Crystals that contain phosphorus, computed Debye temperature, maximum zone-centre phonon frequency without LO shift, volume per atom and Young's modulus

10 crystals that contain phosphorus are listed below with their Debye temperature, maximum zone-centre phonon frequency without LO shift, volume per atom and Young's modulus. All values were calculated with PET-OMAD-S in UPET.

```json
[
  {"crystal": "GaBiSbP", "structure": "Pmm2", "elastic Debye temperature (K)": 162.02, "max. phonon at Γ, no LO shift (cm⁻¹)": 295.23, "volume per atom (Å³)": 27.0, "Young's modulus (GPa)": 37.76},
  {"crystal": "In4SbP3", "structure": "P-43m", "elastic Debye temperature (K)": 256.62, "max. phonon at Γ, no LO shift (cm⁻¹)": 297.48, "volume per atom (Å³)": 27.5, "Young's modulus (GPa)": 71.39},
  {"crystal": "Al2SbP", "structure": "R-3m", "elastic Debye temperature (K)": 347.27, "max. phonon at Γ, no LO shift (cm⁻¹)": 310.29, "volume per atom (Å³)": 19.1, "Young's modulus (GPa)": 91.36},
  {"crystal": "Ga2AsP", "structure": "P3m1", "elastic Debye temperature (K)": 346.03, "max. phonon at Γ, no LO shift (cm⁻¹)": 336.39, "volume per atom (Å³)": 21.4, "Young's modulus (GPa)": 101.12},
  {"crystal": "Al2GaSb2P", "structure": "Cm", "elastic Debye temperature (K)": 303.48, "max. phonon at Γ, no LO shift (cm⁻¹)": 399.89, "volume per atom (Å³)": 25.6, "Young's modulus (GPa)": 79.78},
  {"crystal": "BaIr2P2", "structure": "I4/mmm", "elastic Debye temperature (K)": 291.09, "max. phonon at Γ, no LO shift (cm⁻¹)": 407.14, "volume per atom (Å³)": 19.5, "Young's modulus (GPa)": 140.57},
  {"crystal": "LiYInP2", "structure": "Pmmm", "elastic Debye temperature (K)": 312.83, "max. phonon at Γ, no LO shift (cm⁻¹)": 407.42, "volume per atom (Å³)": 18.6, "Young's modulus (GPa)": 78.52},
  {"crystal": "AlGa4As2P3", "structure": "Cm", "elastic Debye temperature (K)": 371.56, "max. phonon at Γ, no LO shift (cm⁻¹)": 423.30, "volume per atom (Å³)": 21.2, "Young's modulus (GPa)": 104.70},
  {"crystal": "Al3Ga2AsP4", "structure": "R3m", "elastic Debye temperature (K)": 427.16, "max. phonon at Γ, no LO shift (cm⁻¹)": 448.04, "volume per atom (Å³)": 20.8, "Young's modulus (GPa)": 105.81},
  {"crystal": "AlBPN", "structure": "P3m1", "elastic Debye temperature (K)": 850.97, "max. phonon at Γ, no LO shift (cm⁻¹)": 823.71, "volume per atom (Å³)": 11.4, "Young's modulus (GPa)": 252.48}
]
```

AlBPN sits at the bottom in volume per atom with 11.4 Å³. In4SbP3 sits at the top with 27.5 Å³. In most cases, the volume per atom is smaller where the maximum zone-centre phonon frequency without LO shift is higher.

One case against the trend: for AlGa4As2P3 the maximum zone-centre phonon frequency without LO shift is 423.30 cm⁻¹ and the volume per atom is 21.2 Å³, for Al2SbP the maximum zone-centre phonon frequency without LO shift is 310.29 cm⁻¹ and the volume per atom is 19.1 Å³. The higher maximum zone-centre phonon frequency without LO shift here comes with the larger volume per atom. Although Al2GaSb2P and LiYInP2 are close in maximum zone-centre phonon frequency without LO shift (399.89 cm⁻¹ and 407.42 cm⁻¹), the volume per atom of Al2GaSb2P is 25.6 Å³ and that of LiYInP2 is 18.6 Å³. The mean volume per atom is 24.8 Å³ among the 4 crystals that contain antimony and 18.8 Å³ among the others.